# Calculated mean nearest-neighbour distance and minimum direct gap of crystals that contain sulfur

For this report I calculated the mean nearest-neighbour distance and minimum direct gap of 13 crystals that contain sulfur, using GFN1-xTB in tblite, and the results are gathered in the table below.

```
crystal   structure  mean nearest-neighbour distance (Å)  minimum direct gap (eV)
ZrS2           Pa-3                                 2.58                     0.53
WMo3Se7S       P3m1                                 2.55                     0.73
Zr3HfS8       P-42m                                 2.53                     0.71
ZrS2         P2_1/c                                 2.52                     0.76
ZrS2       I4_1/amd                                 2.51                     0.93
WSeS            R3m                                 2.45                     2.14
WSeS             Pm                                 2.45                     1.61
W4TeS7         P3m1                                 2.44                     1.16
W2SeS3       Pmc2_1                                 2.43                     1.91
W4SeS7          R3m                                 2.42                     2.08
W3MoS8        P-6m2                                 2.42                     1.08
W3MoS8          R3m                                 2.42                     1.97
WS2        P6_3/mmc                                 2.42                     2.15
```

There is a general tendency for the minimum direct gap to be smaller where the mean nearest-neighbour distance is larger. One exception concerns WSeS (R3m) and W3MoS8 (P-6m2). The mean nearest-neighbour distance is larger for WSeS (R3m) (2.45 Å) than for W3MoS8 (P-6m2) (2.42 Å), while the minimum direct gap of WSeS (R3m), at 2.14 eV, is larger than that of W3MoS8 (P-6m2), at 1.08 eV.